Computed Debye temperature and Young's modulus for a set of crystals of 5 elements

Listed below are the Debye temperature and Young's modulus of 14 crystals of 5 elements, each of them calculated at the rigid-ion Morse level with LAMMPS 22 Jul 2025.

| crystal | structure | elastic Debye temperature (K) | Young's modulus (GPa) |
|---|---|---|---|
| Li2Al2SiGe3O12 | P1 | 545 | 133.7 |
| BaSr2TiSn2O9 | P-3m1 | 534 | 228.2 |
| Ba2SrCaTi4O12 | I4/mmm | 586 | 225.5 |
| BaSrTiSnO6 | P4_2/mmc | 533 | 225.5 |
| Ca4Ti2SiGeO12 | I4/mmm | 768 | 280.6 |
| Ba4ZrTiSn2O12 | I4/mmm | 510 | 231.6 |
| Mg2Zn2SiGeO8 | Imm2 | 669 | 235.2 |
| Ca2SiGeSn2O10 | C2 | 445 | 120.7 |
| ZrTiSiSnO8 | P-1 | 722 | 315.5 |
| Ca6Ti2CoNiO12 | R32 | 549 | 148.8 |
| BaSrTiSnO6 | Pmmm | 538 | 229.2 |
| ZrSiGeSnO8 | Pmmm | 682 | 303.1 |
| Mg2Zn2SiSnO8 | Imm2 | 489 | 140.9 |
| Mg3ZnSiGeO8 | P3m1 | 416 | 82.5 |

The highest Debye temperature in the table is found for Ca4Ti2SiGeO12, namely 768 K, and the lowest for Mg3ZnSiGeO8, namely 416 K. The Young's modulus and the Debye temperature broadly move together in this set, so that crystals with a higher Young's modulus mostly show a higher Debye temperature as well. The comparison between Ba4ZrTiSn2O12 and Ca6Ti2CoNiO12 does not fit this picture. The Young's modulus of Ba4ZrTiSn2O12 is 231.6 GPa, higher than the 148.8 GPa of Ca6Ti2CoNiO12, but the Debye temperature of Ba4ZrTiSn2O12 is lower, at 510 K compared with 549 K. Whether all of these crystals can be prepared is not something these calculations reveal, and several of them exist so far only on paper.